**Comparison of electron mean free path at 300 K and Young's modulus across crystals that contain tungsten**

Calculations with r2SCAN in the unnamed plane-wave code gave the electron mean free path at 300 K and Young's modulus of the 16 crystals that contain tungsten shown below.

```
crystal   structure  electron mean free path at 300 K (nm)  Young's modulus (GPa)
WMoGe           R3m                                   2.57                  132.5
TiW2         I4/mmm                                   5.91                  133.2
PtWGe2      Heusler                                  12.24                  187.0
TaW            Cmmm                                   9.99                  193.8
NiW3     Cu3Au type                                   4.91                  225.8
TiAlW2       P4/mmm                                   5.98                  231.2
NbAl6W         Cmmm                                   4.99                  250.4
NiW          P4/mmm                                   6.12                  283.7
W2SiGe        P-6m2                                  14.37                  299.9
NbAlWC        P-6m2                                   7.07                  323.6
TaW2Mo       P4/mmm                                  27.68                  324.9
WGe2         I4/mmm                                  15.33                  367.0
WMoC           P3m1                                   5.82                  412.0
W2Si3Ge        Amm2                                  43.68                  453.3
WSi2         I4/mmm                                  52.58                  483.6
WC          WC type                                  25.11                  715.3
```

Of all entries, WC has the highest Young's modulus, at 715.3 GPa. WMoGe has the lowest, at 132.5 GPa. A higher Young's modulus generally goes with a longer electron mean free path at 300 K. WMoC and PtWGe2 depart from this. WMoC has the higher Young's modulus (412.0 GPa against 187.0 GPa), yet its electron mean free path at 300 K is shorter (5.82 nm against 12.24 nm). Crystals that contain carbon, 3 in number, show a mean Young's modulus of 483.6 GPa, while the others show 274.3 GPa.